The table lists the band gaps of 15 crystals that contain oxygen, calculated with TPSS in VASP 6.6.1. Each structure had first been relaxed with PBEsol. Unlike the other columns, the mean atomic mass comes from the formula alone.

| crystal | structure | mean atomic mass (u) | band gap (eV) |
|---|---|---|---|
| SrCaTa2O6 | Amm2 | 58.56 | 0.0 |
| CrSeO4 | C2/c | 32.49 | 0.8 |
| HfTi2MoO8 | Cmmm | 41.51 | 0.0 |
| TiO2 | Pnma | 26.62 | 3.2 |
| ZrHfO4 | P2_1 | 55.62 | 3.9 |
| Zr3Hf2O10 | R-3m | 52.71 | 3.6 |
| Li8PbO6 | R-3 | 23.91 | 2.7 |
| AlBiO3 | cubic perovskite | 56.79 | 1.7 |
| SrHfO3 | I4/mcm | 62.82 | 4.3 |
| NaNbO3 | cubic perovskite | 32.78 | 1.7 |
| Sr2HfRuO6 | C2/m | 55.08 | 0.0 |
| GeO2 | Pa-3 | 34.88 | 1.3 |
| HfSiSn2O8 | Pmmm | 47.67 | 1.8 |
| Sr2TiCoO6 | P4/mmm | 37.80 | 0.0 |
| TiBiO3 | cubic perovskite | 60.97 | 0.0 |

Sorting by mean atomic mass does not bring the band gap into any clear order. A similar mean atomic mass does not mean a similar band gap. For ZrHfO4 and Sr2HfRuO6 the mean atomic mass is 55.62 u and 55.08 u, but the band gap is 3.9 eV and 0.0 eV.